## Debye temperature and lattice parameter a of crystals of space group P4/mmm that contain lead from calculation

Calculations with PBEsol in Quantum ESPRESSO supply the Debye temperature and lattice parameter a of 10 crystals of space group P4/mmm that contain lead, and the table collects the results. A calculation of this sort does not establish that a crystal can be made, and some of the crystals considered here exist only on paper.

<table>
<tr><th>crystal</th><th>elastic Debye temperature (K)</th><th>a (Å)</th></tr>
<tr><td>TaAlPb2O6</td><td>481.7</td><td>3.9440</td></tr>
<tr><td>BaHf2PbO6</td><td>443.1</td><td>4.1349</td></tr>
<tr><td>Pb2SeS</td><td>215.2</td><td>4.2447</td></tr>
<tr><td>SnPbTe2</td><td>205.0</td><td>4.5014</td></tr>
<tr><td>Pb2TeS</td><td>201.8</td><td>4.3854</td></tr>
<tr><td>LaSnPb2</td><td>178.4</td><td>4.8329</td></tr>
<tr><td>LaPdPb2</td><td>177.7</td><td>4.6188</td></tr>
<tr><td>Pb2SbF</td><td>177.2</td><td>5.0420</td></tr>
<tr><td>LaPd2Pb</td><td>165.4</td><td>4.8390</td></tr>
<tr><td>CsPbBrCl2</td><td>147.6</td><td>5.6137</td></tr>
</table>

- The Debye temperature ranges from 147.6 K for CsPbBrCl2 up to 481.7 K for TaAlPb2O6, so these two crystals mark the lowest and the highest Debye temperature in the table.
- A general trend links the two properties, in that a larger lattice parameter a usually comes with a lower Debye temperature.
- Compare SnPbTe2 with Pb2TeS: SnPbTe2 has the larger lattice parameter a, 4.5014 Å against 4.3854 Å, while its Debye temperature of 205.0 K is higher than the 201.8 K of Pb2TeS.